### Fermi velocity, lattice parameter b, lattice parameter a and density of states near the Fermi level for crystals of space group Pmmm that contain tungsten

The table below lists the Fermi velocity, lattice parameter b, lattice parameter a and density of states near the Fermi level of 6 crystals of space group Pmmm that contain tungsten, calculated at the LDA level with GPAW 26.7.0.

| crystal | mean Fermi velocity (×10⁵ m/s) | b (Å) | a (Å) | DOS within 0.2 eV of the Fermi level (states/eV per atom) |
|---|---|---|---|---|
| TaW2Mo | 7.85 | 4.44 | 3.151 | 0.41 |
| TaNbW2 | 7.05 | 4.49 | 3.176 | 0.62 |
| ZrWSi2 | 5.49 | 3.91 | 3.454 | 0.55 |
| CoIrRuW | 4.90 | 3.71 | 3.685 | 0.51 |
| TiTaW2 | 4.83 | 4.44 | 3.136 | 1.15 |
| CoNiIrW | 2.64 | 3.61 | 3.607 | 0.71 |

Broadly, lattice parameter a and lattice parameter b move in opposite directions: where the lattice parameter a is larger, the lattice parameter b is usually smaller. Compare TaNbW2 with TiTaW2: lattice parameter a 3.176 Å against 3.136 Å, lattice parameter b 4.49 Å against 4.44 Å. Here the larger lattice parameter a comes with a larger lattice parameter b, contrary to the tendency.